## Density, formation energy and volume per atom of crystals that contain aluminium

For 11 crystals that contain aluminium, density, formation energy and volume per atom as calculated with PBE using VASP. Unlike the other columns, mean atomic mass follows directly from the formula.

| crystal | structure | density (g/cm³) | mean atomic mass (u) | formation energy (eV/atom) | volume per atom (Å³) |
|---|---|---|---|---|---|
| Al5InN6 | Cm | 4.0 | 28 | -1.11 | 11.44 |
| VAlSiC | R3m | 4.1 | 30 | -0.20 | 11.96 |
| LuAlSi2O7 | C2/m | 5.0 | 34 | -3.06 | 11.07 |
| MnZnCrAl9 | P-6m2 | 3.6 | 35 | -0.02 | 15.92 |
| ZrAlC2 | P4/mmm | 5.0 | 36 | -0.02 | 11.78 |
| Sc2AlInN4 | Pmmm | 5.3 | 36 | -1.07 | 11.22 |
| Al3GaInAs3P2 | Cm | 3.9 | 55 | -0.44 | 23.52 |
| Al6CoRh5 | Cmmm | 7.7 | 61 | -0.99 | 13.23 |
| Al2Ga2Sb3As | Amm2 | 4.6 | 79 | -0.21 | 28.38 |
| AlIn3Sb4 | R3m | 5.1 | 107 | -0.12 | 34.86 |
| AlW6 | Fmmm | 16.8 | 161 | 0.01 | 15.99 |

Mostly, a crystal with a larger volume per atom also has a higher mean atomic mass. VAlSiC and Sc2AlInN4 go against this. VAlSiC has the larger volume per atom (11.96 Å³ against 11.22 Å³) but a lower mean atomic mass (30 u against 36 u). The tendency also fails for Al5InN6 and LuAlSi2O7: with a larger volume per atom than LuAlSi2O7 (11.44 Å³ against 11.07 Å³), Al5InN6 still has a lower mean atomic mass (28 u against 34 u). MnZnCrAl9 and AlW6 have nearly the same volume per atom (15.92 Å³, 15.99 Å³) but clearly different mean atomic mass (35 u, 161 u). AlIn3Sb4 tops the table in volume per atom with 34.86 Å³, and LuAlSi2O7 comes last with 11.07 Å³.